## Data on crystals that contain oxygen: effective electron mass and band gap

This table collects calculated effective electron mass and band gap for 16 crystals that contain oxygen, obtained with LDA as implemented in VASP. The mean atomic mass is not a result of the calculations but follows directly from the formula.

```
crystal	structure	electron mass (mₑ)	mean atomic mass (u)	band gap (eV)
GaInCdO4	R3m	0.16	51.56	0.7
MgZnCdO3	Cm	0.18	41.68	0.8
Sr2TiPbO6	P4/mmm	0.22	52.63	0.7
La2Ag2Ge3O10	I4/mmm	0.23	51.26	0.4
ZrSnPb2O6	P4/mmm	0.27	72.03	2.4
HfGe2SnO8	I-4m2	0.30	47.54	2.5
SnSiO4	P-3m1	0.47	35.13	1.9
MgCdSn2O4	P4mm	0.48	54.77	0.6
Ca2ZrHfO6	P4/mmm	0.49	44.59	3.4
BaCaScTaO6	F-43m	0.53	49.93	3.1
BaSrZr2O6	R3m	0.56	50.34	3.3
SnSiO4	P-6m2	0.58	35.13	2.9
Zr3HfO8	C222	0.59	48.35	4.0
TaGaO4	P3_121	0.67	52.44	4.5
Hf2WMoO10	Pm	0.87	56.91	1.0
Ti3SnO8	P3m1	1.29	32.53	3.6
```

The band gap ranges from 0.4 eV for La2Ag2Ge3O10 to 4.5 eV for TaGaO4. Where the effective electron mass is larger, the band gap is in most cases larger too. Compared with Ca2ZrHfO6, Hf2WMoO10 has the larger effective electron mass (0.87 mₑ against 0.49 mₑ), but its band gap, 1.0 eV, is smaller than the 3.4 eV of Ca2ZrHfO6. An exception of the same kind is MgCdSn2O4 compared with MgZnCdO3. Here MgCdSn2O4 has the larger effective electron mass (0.48 mₑ against 0.18 mₑ for MgZnCdO3), and its band gap is nevertheless smaller (0.6 eV against 0.8 eV). A mean band gap of 0.7 eV holds for the 3 crystals that contain cadmium, against 2.6 eV for all others.